Listed below are 8 point defects in crystals that contain sulfur together with their gap between filled and empty levels and outward shift of the neighbours, as obtained from calculations with r2SCAN in the unnamed plane-wave code.

| crystal | crystal structure | defect | gap between filled and empty levels (eV) | mean outward shift of neighbours (Å) |
|---|---|---|---|---|
| Ge2Se3S | C2 | S-on-Se antisite (site 2 of 2), cell of 48 atoms | 2.159 | -0.042 |
| ZnCd3Te2S2 | Cmm2 | Cd-on-Te antisite, cell of 32 atoms | 1.216 | -0.157 |
| Y4Te4SeS | Imm2 | Se-on-Te antisite (5-fold site), cell of 30 atoms | 1.018 | -0.107 |
| Cd3Hg2S5 | R3m | S-on-Hg antisite (site 2 of 2), cell of 30 atoms | 0.747 | -0.028 |
| Sn3Pb3Se5S | P3m1 | Pb vacancy (site 2 of 3), cell of 35 atoms | 0.000 | 0.092 |
| BaLi2GeS4 | I-42m | Ba vacancy, cell of 31 atoms | 0.000 | 0.028 |
| PdSnS | Pca2_1 | Sn-on-Pd antisite, cell of 24 atoms | 0.000 | 0.134 |
| In5AgSe4S4 | P-42m | In vacancy (next to 4 S), cell of 27 atoms | 0.000 | 0.063 |

Crystals with a larger outward shift of the neighbours tend to have a smaller gap between filled and empty levels, although the relation is not strict. A counterexample is provided by the S-on-Se antisite in Ge2Se3S and the Cd-on-Te antisite in ZnCd3Te2S2. The former has the larger outward shift of the neighbours, -0.042 Å as opposed to -0.157 Å, but the larger gap between filled and empty levels, 2.159 eV as opposed to 1.216 eV.